Below are formation energy, volume per atom and Fermi velocity of 13 crystals that contain gold. They come from r2SCAN calculations run in the unnamed plane-wave code.

```
crystal,structure,formation energy (eV/atom),volume per atom (Å³),mean Fermi velocity (×10⁵ m/s)
Au2PtIr,P-6m2,0.267,16.13,3.349
Zr2Au,I4/mmm,-0.462,21.13,4.499
LaAu,Cmcm,-0.906,27.71,4.708
AuPt,CsCl type,0.119,16.42,5.043
Al2CoAu,Heusler,-0.259,13.61,5.097
TlAuTe2,I-4m2,-0.033,30.62,5.652
Au2PCl,R3m,-0.030,22.43,6.182
CoAu3,Cu3Au type,0.114,16.36,7.755
InCuAu2,P3m1,0.050,17.51,10.021
MgAuSn,half-Heusler,-0.473,22.27,10.355
AgAu2Sn,P4/mmm,-0.040,19.34,10.423
LiAu2,CdI2 type,-0.343,16.15,12.669
InAgAu2,F-43m,-0.103,18.39,13.711
```

The Fermi velocity ranges from 3.349 ×10⁵ m/s for Au2PtIr to 13.711 ×10⁵ m/s for InAgAu2. In these data, the formation energy does not follow the Fermi velocity in any clear way.